### Point defects in crystals that contain sulfur and their maximum gap near the Fermi level and distance to the site's neighbours

I calculated the maximum gap near the Fermi level and distance to the site's neighbours of 7 point defects in crystals that contain sulfur with PBE, running GPAW 26.7.0, and set out the values in the table below.

\begin{tabular}{lrrrr}
\hline
crystal & crystal structure & defect & max. gap near the Fermi level (eV) & mean distance to neighbours (Å) \\
\hline
Zn2TeS & R3m & Cl-doped, cell of 28 atoms & 0.390 & 2.7851 \\
NaLi2AgS2 & P-4m2 & Cd-doped, cell of 24 atoms & 0.512 & 2.7778 \\
MnS & R-3m & Cd-doped, cell of 28 atoms & 0.772 & 2.6735 \\
AlCuS2 & I-42d & Cl-doped, cell of 32 atoms & 1.118 & 2.9563 \\
Mg3Zn4CdS8 & Pm & 25\% Al & 1.964 & 2.3417 \\
Ga2CdS4 & I-4 & Si-doped, cell of 35 atoms & 2.005 & 2.1791 \\
GaS & – & Se-doped, sheet, cell of 36 atoms & 2.285 & 2.4792 \\
\hline
\end{tabular}

The distance to the site's neighbours ranges from 2.1791 Å for Si-doped Ga2CdS4 to 2.9563 Å for Cl-doped AlCuS2. There is a tendency, though not a strict one, for the distance to the site's neighbours to decrease as the maximum gap near the Fermi level increases. I note an exception in Cl-doped AlCuS2 and Cd-doped NaLi2AgS2. Although Cl-doped AlCuS2 has a larger maximum gap near the Fermi level (1.118 eV) than Cd-doped NaLi2AgS2 (0.512 eV), its distance to the site's neighbours of 2.9563 Å is larger than the 2.7778 Å found for Cd-doped NaLi2AgS2.